**Gap between filled and empty levels and maximum shift of a host atom, computed for tellurium interstitials in crystals that contain tellurium**

The table lists gap between filled and empty levels and maximum shift of a host atom for 8 tellurium interstitials in crystals that contain tellurium. All values were calculated at the PBE level with VASP 6.6.1.

```
crystal     crystal structure                             defect  gap between filled and empty levels (eV)  max. shift of a host atom (Å)
PdTe2                    Pa-3  Te interstitial, cell of 25 atoms                                      0.00                           1.38
ZnHgTeS                   R3m  Te interstitial, cell of 29 atoms                                      0.19                           0.96
GeSb4Te7                P-3m1  Te interstitial, cell of 37 atoms                                      0.27                           1.13
Cd2TeS                  P-4m2  Te interstitial, cell of 33 atoms                                      0.44                           1.37
Pb2TeSe                    Pm  Te interstitial, cell of 25 atoms                                      0.47                           1.50
Mg3CdTe4                P-43m  Te interstitial, cell of 33 atoms                                      1.44                           1.45
Mg8TeSe3S4               P3m1  Te interstitial, cell of 49 atoms                                      1.61                           1.79
MgTe                 wurtzite  Te interstitial, cell of 37 atoms                                      1.68                           1.51
```

Gap between filled and empty levels and maximum shift of a host atom tend to rise together across the table. One exception: gap between filled and empty levels is 0.27 eV for the Te interstitial in GeSb4Te7 and 0.00 eV for the Te interstitial in PdTe2, while maximum shift of a host atom is 1.13 Å for the Te interstitial in GeSb4Te7 and 1.38 Å for the Te interstitial in PdTe2, so the maximum shift of a host atom of the Te interstitial in GeSb4Te7 is smaller despite its larger gap between filled and empty levels.